Density of states near the Fermi level and substitution energy for a set of tin-doped crystals that contain silicon

This table summarizes calculated values of density of states near the Fermi level and substitution energy for 14 tin-doped crystals that contain silicon. Each value comes from PBEsol, as implemented in the unnamed plane-wave code.

| crystal | crystal structure | defect | DOS within 0.4 eV of the Fermi level (states/eV per atom) | substitution energy (eV) |
|---|---|---|---|---|
| Y5Si3 | P6_3/mcm | Sn-doped, cell of 32 atoms | 0.7 | 0.00 |
| NiPt5SiGe3 | Amm2 | Sn-doped, cell of 30 atoms | 0.4 | 0.33 |
| LaRhSi | P2_13 | Sn-doped, cell of 24 atoms | 0.5 | 0.85 |
| TiSiGe | F222 | Sn-doped, cell of 36 atoms | 0.4 | 0.94 |
| Zr5Si3 | P6_3/mcm | Sn-doped, cell of 32 atoms | 0.5 | 0.95 |
| Ti8Si7Ge | C2/m | Sn-doped, cell of 32 atoms | 0.6 | 1.05 |
| MnAl2Si | P6_3/mmc | Sn-doped, cell of 32 atoms | 0.4 | 1.06 |
| W4Si5Ge3 | Amm2 | Sn-doped, cell of 24 atoms | 0.2 | 1.16 |
| Hf5Si3 | P6_3/mcm | Sn-doped, cell of 48 atoms | 0.5 | 1.24 |
| Hf3Si2 | P4/mbm | Sn-doped, cell of 30 atoms | 0.7 | 1.59 |
| ThTc2Si2 | I4/mmm | Sn-doped, +1.6% biaxial strain in the (001) plane, cell of 25 atoms | 0.9 | 1.69 |
| FeCo2Si | Heusler | Sn-doped, cell of 32 atoms | 1.1 | 1.87 |
| HfNi2Si2 | I4/mmm | Sn-doped, cell of 25 atoms | 0.6 | 2.11 |
| Nb2WSi3C6 | P3m1 | Sn-doped, cell of 48 atoms | 0.3 | 5.68 |

For these crystals, the substitution energy and the density of states near the Fermi level appear to vary independently of one another. The highest substitution energy in the table belongs to Sn-doped Nb2WSi3C6 (5.68 eV), and the lowest to Sn-doped Y5Si3 (0.00 eV). All defects are taken to be neutral, with energies given for exchange of atoms with the pure elements.